### Values of maximum gap near the Fermi level and maximum shift of a host atom calculated for point defects in crystals that contain tellurium

The table lists the calculated maximum gap near the Fermi level and maximum shift of a host atom of 9 point defects in crystals that contain tellurium. All values were obtained with rev-vdW-DF2 in VASP 6.6.1.

\begin{tabular}{lrrrr}
\hline
crystal & crystal structure & defect & max. gap near the Fermi level (eV) & max. shift of a host atom (Å) \\
\hline
W2Mo2Te5Se3 & P3m1 & Se vacancy (site 2 of 3), cell of 35 atoms & 0.207 & 0.0 \\
Mo2TeSe2S & P3m1 & Mo-on-Se antisite (site 1 of 2), cell of 24 atoms & 0.264 & 0.1 \\
Mo2Te3Se & P3m1 & Mo-on-Se antisite, cell of 24 atoms & 0.298 & 0.1 \\
Ge3SnTe2Se2 & R3m & Se vacancy (next to 3 Ge and 3 Sn), cell of 31 atoms & 0.305 & 0.2 \\
W2Te2SeS & P3m1 & W-on-Te antisite (site 2 of 2), cell of 24 atoms & 0.333 & 0.2 \\
GeBi4Te7 & P-3m1 & Ge interstitial, cell of 37 atoms & 0.368 & 0.4 \\
GeBi2Te4 & R-3m & Ge-on-Te antisite (3-fold site), cell of 28 atoms & 0.369 & 0.3 \\
ScGe2SbTe5 & P3m1 & Sc-on-Ge antisite (site 2 of 2), cell of 36 atoms & 0.457 & 0.3 \\
Mo4Te3SeS4 & Cm & Te-on-S antisite (site 2 of 4), cell of 24 atoms & 0.630 & 0.2 \\
\hline
\end{tabular}

Of the crystals listed, the Te-on-S antisite in Mo4Te3SeS4 has the largest maximum gap near the Fermi level (0.630 eV) and the Se vacancy in W2Mo2Te5Se3 the smallest maximum gap near the Fermi level (0.207 eV). The maximum shifts of a host atom and maximum gaps near the Fermi level in the table are broadly correlated: crystals with a larger maximum shift of a host atom mostly show a larger maximum gap near the Fermi level. Counter to this tendency, the maximum gap near the Fermi level of the Ge interstitial in GeBi4Te7 (0.368 eV) is smaller than that of the Te-on-S antisite in Mo4Te3SeS4 (0.630 eV), even though the maximum shift of a host atom of the Ge interstitial in GeBi4Te7 is larger (0.4 Å vs 0.2 Å).